Volume per atom and maximum atomic spin moment across crystals that contain germanium

This entry collects volume per atom and maximum atomic spin moment of 6 crystals that contain germanium. We calculated everything with PBE, using VASP. The mean atomic mass is not a calculated result. It follows directly from the formula.

```
crystal             volume per atom (Å³)  max. spin moment of an atom (μB)  mean atomic mass (u)
LaNiGe (P2_1/c)                     20.8                              0.00                  90.1
BaCoGe (P2_13)                      23.9                              0.01                  89.6
Y3Ni2Rh2Ge4 (Immm)                  18.4                              0.00                  80.0
Sr2Mn3Ge5 (Ibam)                    19.9                              3.23                  70.3
NbFe2Ge2 (Pbcm)                     13.9                              1.93                  70.0
V4Co6Ge6B (P-31m)                   12.8                              0.89                  59.1
```

Maximum atomic spin moment and mean atomic mass tend to move in opposite directions here: where the maximum atomic spin moment is larger, the mean atomic mass is mostly lower. Not every pair follows it. For Sr2Mn3Ge5 the maximum atomic spin moment is 3.23 μB and for V4Co6Ge6B it is 0.89 μB, but the mean atomic mass of Sr2Mn3Ge5 (70.3 u) is higher than that of V4Co6Ge6B (59.1 u).